For 7 crystals that contain yttrium, the volume per atom, shear modulus and entropy at 298 K were calculated with PBEsol, using VASP 6.6.1. The table collects the results.

```
crystal,volume per atom (Å³),shear modulus (GPa),entropy at 298 K (J/(K·mol of atoms))
YVO4 (I4_1/amd),13.150,51,19.2
YCo2B2 (I4/mmm),11.418,116,19.4
YC2 (I4/mmm),13.463,44,19.6
NaLi2Y3S6 (C2/m),20.497,32,29.5
YGa2 (P6/mmm),20.200,59,37.3
YScCu2 (Heusler),18.360,33,40.9
LaY3 (Cu3Au type),31.817,20,47.6
```

LaY3 has the highest entropy at 298 K in the table, 47.6 J/(K·mol of atoms), and YVO4 has the lowest, at 19.2 J/(K·mol of atoms). Crystals with a higher entropy at 298 K mostly have a larger volume per atom as well. The tendency does not hold for YScCu2 and NaLi2Y3S6. The entropy at 298 K of YScCu2 is higher (40.9 J/(K·mol of atoms) against 29.5 J/(K·mol of atoms)), but its volume per atom is smaller (18.360 Å³ against 20.497 Å³).